## Point defects in crystals that contain oxygen: maximum atomic spin moment, distance to the site's neighbours and change in volume per atom from calculations

The table below lists 6 point defects in crystals that contain oxygen with their maximum atomic spin moment, distance to the site's neighbours and change in volume per atom. All of these values come from CAM-B3LYP calculations run in the unnamed plane-wave code.

```
crystal,crystal structure,defect,max. spin moment of an atom (μB),mean distance to neighbours (Å),change in volume (%)
NiO,R-3m,"S-doped, cell of 28 atoms",1.71,2.24,4.26
GeO2,P4_12_12,"Cu-doped, cell of 24 atoms",1.14,1.79,-0.73
HfO2,P4_2/nmc,6.25% W,1.16,2.03,-0.76
WO3,P4/ncc,"Ru-doped, cell of 32 atoms",0.96,1.85,-0.77
Ta2O5,Cmmm,"Pd-doped, cell of 28 atoms",0.36,1.94,-0.78
SrBi2O6,P-31m,"Ti-doped, cell of 27 atoms",0.18,1.96,-2.11
```

In general, a larger maximum atomic spin moment comes with a larger change in volume per atom in this table, with some exceptions. HfO2 with 6.25% W and Cu-doped GeO2 go against the trend. HfO2 with 6.25% W has the larger maximum atomic spin moment of the two (1.16 μB versus 1.14 μB), but its change in volume per atom of -0.76 % is smaller than the -0.73 % we get for Cu-doped GeO2. Of all the crystals here, S-doped NiO has the largest change in volume per atom, at 4.26 %, and Ti-doped SrBi2O6 has the smallest, at -2.11 %.